Calculations with PBEsol in VASP yielded the substitution energy, density of states near the Fermi level and distance to the site's neighbours of 11 point defects in crystals that contain aluminium, which are listed below.

| crystal | crystal structure | defect | substitution energy (eV) | DOS within 0.4 eV of the Fermi level (states/eV per atom) | mean distance to neighbours (Å) |
|---|---|---|---|---|---|
| AlGa3As2N2 | P3m1 | Se-doped, cell of 32 atoms | −0.41 | 0.1 | 2.45 |
| AlB2 | P6/mmm | Cd-doped, cell of 24 atoms | 2.43 | 0.1 | 2.48 |
| AlCo2Ni | I4/mmm | Cu-doped, cell of 32 atoms | 0.55 | 1.2 | 2.51 |
| Al4CoNi3 | P4/mmm | Au-doped, cell of 32 atoms | 0.99 | 0.5 | 2.59 |
| Al5Ni2 | P6_3/mmc | Ag-doped, cell of 28 atoms | 2.40 | 0.3 | 2.59 |
| CaAl9CoAu | P-6m2 | Ga-doped, cell of 24 atoms | 0.10 | 0.3 | 2.80 |
| Sr3AlO | Pm-3m | Cl-doped, cell of 40 atoms | 2.53 | 0.7 | 2.81 |
| Al2GaInSb4 | P222 | Ti-doped, cell of 32 atoms | 0.05 | 0.5 | 2.86 |
| Ti2AlN | P6_3/mmc | Ge-doped, cell of 32 atoms | −0.35 | 0.4 | 2.87 |
| Ta2AlC | P6_3/mmc | Ge-doped, cell of 32 atoms | 0.29 | 0.3 | 2.95 |
| LaAl6 | P4/nbm | Ba-doped, cell of 28 atoms | 1.24 | 0.3 | 3.28 |

No clear relation between the substitution energy and the density of states near the Fermi level is apparent in these data. The substitution energy is highest for Cl-doped Sr3AlO (2.53 eV) and lowest for Se-doped AlGa3As2N2 (−0.41 eV). The defects considered are in the neutral charge state. Their energies are given for atoms exchanged with the pure elements.